Density of states near the Fermi level, Fermi velocity and mean nearest-neighbour distance of crystals with the Heusler structure from calculation

Using VASP with mBEEF, we calculated the density of states near the Fermi level, Fermi velocity and mean nearest-neighbour distance of 6 crystals with the Heusler structure, and the results are collected in the table. Unlike the other columns, the mean atomic mass comes directly from the formula, not from calculation.

| crystal | DOS within 0.2 eV of the Fermi level (states/eV per atom) | mean Fermi velocity (×10⁵ m/s) | mean atomic mass (u) | mean nearest-neighbour distance (Å) |
|---|---|---|---|---|
| CrCo2Ge | 0.438 | 3.0 | 60.62 | 2.452 |
| TiCo2Ge | 0.205 | 4.5 | 59.59 | 2.506 |
| MnCo2Ge | 0.320 | 5.2 | 61.36 | 2.448 |
| TiTaW2 | 1.103 | 5.5 | 149.12 | 2.741 |
| LiCo2Ge | 0.347 | 6.0 | 49.36 | 2.383 |
| TaNbW2 | 0.616 | 7.7 | 160.38 | 2.763 |

In general, a larger mean nearest-neighbour distance goes with a higher mean atomic mass in this table. Consider TiCo2Ge and MnCo2Ge. Although the mean nearest-neighbour distance of TiCo2Ge is larger (2.506 Å against 2.448 Å), its mean atomic mass is lower: 59.59 u against 61.36 u. Among all entries, TaNbW2 shows the largest mean nearest-neighbour distance (2.763 Å) and LiCo2Ge the smallest (2.383 Å).